For 8 crystals of space group Pnnm, the table lists lattice parameter c, band gap and volume per atom. These are calculated values, obtained with r2SCAN+rVV10 in the unnamed plane-wave code. I worked out the mean atomic mass from each formula, so it isn't a product of the calculations.

| crystal | mean atomic mass (u) | c (Å) | band gap (eV) | volume per atom (Å³) |
|---|---|---|---|---|
| InS | 73.4 | 3.9563 | 1.41 | 23.65 |
| Bi2SO2 | 96.4 | 3.8298 | 1.17 | 17.61 |
| InSe | 96.9 | 4.1280 | 0.90 | 26.30 |
| RuP2 | 54.3 | 2.8869 | 0.63 | 14.49 |
| MgNb2S4 | 48.3 | 3.3753 | 0.62 | 17.89 |
| RuAs2 | 83.6 | 2.9874 | 0.57 | 16.72 |
| RuSb2 | 114.9 | 3.1973 | 0.16 | 21.27 |
| NiSb2 | 100.7 | 3.8372 | 0.00 | 20.87 |

The volume per atom ranges from 14.49 Å³ for RuP2 up to 26.30 Å³ for InSe. Broadly, the larger the volume per atom, the larger the lattice parameter c, though the rule is not strict.

RuSb2 has a larger volume per atom than Bi2SO2 (21.27 Å³ against 17.61 Å³), but its lattice parameter c, 3.1973 Å, is smaller than that of Bi2SO2, 3.8298 Å. Going down the group in the series RuP2 14.49 Å³, RuAs2 16.72 Å³, RuSb2 21.27 Å³, the volume per atom rises at every step. If you take the 3 crystals that contain ruthenium, their mean volume per atom comes to 17.49 Å³, against 21.26 Å³ for the remainder.